# A table of crystals that contain titanium and their mean nearest-neighbour distance, maximum zone-centre phonon frequency without LO shift, formation energy and minimum optical phonon frequency

Below are calculated mean nearest-neighbour distance, maximum zone-centre phonon frequency without LO shift, formation energy and minimum optical phonon frequency for 16 crystals that contain titanium. The calculations used MACE-MPA-0 and ran in MACE.

| crystal | mean nearest-neighbour distance (Å) | max. phonon at Γ, no LO shift (cm⁻¹) | formation energy (eV/atom) | min. optical phonon at Γ (cm⁻¹) |
|---|---|---|---|---|
| Ti2Pt3Ir3B2 (P4mm) | 2.20 | 716.94 | -0.41 | -66.9 |
| TiNiSi4 (Amm2) | 2.46 | 345.13 | -0.26 | 47.8 |
| Ba2TiMoS6 (P-3m1) | 2.63 | 345.22 | -1.42 | -60.6 |
| ZrTiCr2N4 (P2/m) | 2.10 | 515.44 | -1.02 | 44.2 |
| Ti2MnAl2FeCu2 (P-4m2) | 2.57 | 302.13 | -0.28 | 103.3 |
| Ti5NbC2N2 (C2) | 2.10 | 611.03 | -1.09 | 174.8 |
| YTiAl2O6 (R3) | 1.96 | 685.67 | -3.15 | 154.7 |
| YScTi2O6 (P2_1/c) | 2.00 | 581.96 | -3.18 | -66.7 |
| Ti3Ru2 (I4/mmm) | 2.65 | 306.32 | -0.63 | 120.2 |
| Ti3Nb3C4 (P3m1) | 2.14 | 623.99 | -0.56 | -76.2 |
| Ti4In2CO (P-3m1) | 2.34 | 520.31 | -1.04 | 60.1 |
| KYTiO4 (P4/nmm) | 2.07 | 847.31 | -3.12 | -68.9 |
| TiCdH2O4 (Pm) | 1.45 | 3237.32 | -1.93 | 95.8 |
| Ti3Ta2CuRu4 (P4mm) | 2.67 | 314.55 | -0.47 | 47.9 |
| Ti2NbCN2 (Imm2) | 2.12 | 626.32 | -1.30 | 149.4 |
| TiTaNi4 (F-43m) | 2.52 | 392.07 | -0.29 | 56.9 |

The formation energy ranges from -3.18 eV/atom for YScTi2O6 up to -0.26 eV/atom for TiNiSi4. The mean nearest-neighbour distance and the formation energy tend to rise together. Where the mean nearest-neighbour distance is larger, the formation energy is usually higher too. Ba2TiMoS6 and Ti3Nb3C4 go against the trend. The mean nearest-neighbour distance is 2.63 Å for Ba2TiMoS6 and 2.14 Å for Ti3Nb3C4. But the formation energy is -1.42 eV/atom for Ba2TiMoS6 and -0.56 eV/atom for Ti3Nb3C4, so it is lower for Ba2TiMoS6. Look for negative numbers among the phonon frequencies. Each one stands for an imaginary frequency. Its presence means this form of the crystal is not stable.